Density of states near the Fermi level and work function of films that contain silicon

Below are 8 films that contain silicon with their density of states near the Fermi level and work function. All values were calculated with PBE using VASP.

| crystal | crystal structure | film | DOS within 0.2 eV of the Fermi level (states/eV per atom) | work function (eV) |
|---|---|---|---|---|
| SnGeSiC(11-20) | R3m | 5.7 Å | 0.48 | 4.76 |
| NiPtSi2(010) | Pmn2_1 | 10.8 Å | 0.35 | 4.86 |
| W2Si3Ge(001) | Imma | 4.0 Å | 1.01 | 4.59 |
| HfTiSiC(010) | Pmc2_1 | 9.6 Å | 0.49 | 3.95 |
| SrAl2GaSi(11-20) | P-3m1 | 8.4 Å | 0.39 | 3.69 |
| NiPdSiGe(100) | Pmn2_1 | 5.1 Å | 0.42 | 4.46 |
| SiGePbC(11-20) | R3m | 5.8 Å | 0.55 | 4.51 |
| ZrHf2Si3(001) | – | 8 Å, Zr at the surface | 0.84 | 3.85 |

The work function does not follow the density of states near the Fermi level in any clear way here. The largest work function belongs to NiPtSi2(010) and the smallest work function to SrAl2GaSi(11-20).